The table below lists the distance to the site's neighbours and change in volume per atom of 17 point defects in crystals that contain niobium, which I calculated with PBEsol in Quantum ESPRESSO.

```
crystal      crystal structure                                          defect  mean distance to neighbours (Å)  change in volume (%)
Nb3AsP2                     Cm                                           25% C                            2.385                -2.962
TiTaNb2C2                 P3m1                       V-doped, cell of 24 atoms                            2.050                -1.337
TaNb3Sb2As2               Pmm2                                         16.7% W                            2.722                -1.037
NbAl                      Cmmm                                        16.7% Zn                            2.849                -0.869
LiNbO2                P6_3/mmc                                        12.5% Ti                            2.084                -0.645
Nb2C                 CdI2 type                       W-doped, cell of 27 atoms                            2.132                -0.613
ZrNb5CN5                  P3m1                                            5% O                            2.268                 0.045
TaNb3C2N2                 Pmm2                                           25% O                            2.260                 0.081
Nb3W3C5                     Cm                                        11.1% Sc                            2.198                 0.114
Ta2NbN3                     Cm                                         5.56% C                            2.216                 0.242
TaNb4N5                   Amm2                                           10% C                            2.218                 0.445
TaNbRu2                 P4/mmm  25% W, −0.8% biaxial strain in the (001) plane                            2.639                 0.448
Ta2NbRu9                  Cmmm                                        11.1% Pt                            2.747                 0.562
Nb                         bcc                      Pb-doped, cell of 32 atoms                            2.914                 0.870
Li2TaNbO6                   R3                      Mg-doped, cell of 40 atoms                            2.112                 1.002
NbCo2              cubic Laves                      Pt-doped, cell of 24 atoms                            2.443                 2.147
K2TaNbO6                P4/mmm                                        8.33% Cl                            2.375                 6.179
```

Here distance to the site's neighbours and change in volume per atom do not follow each other in any obvious way.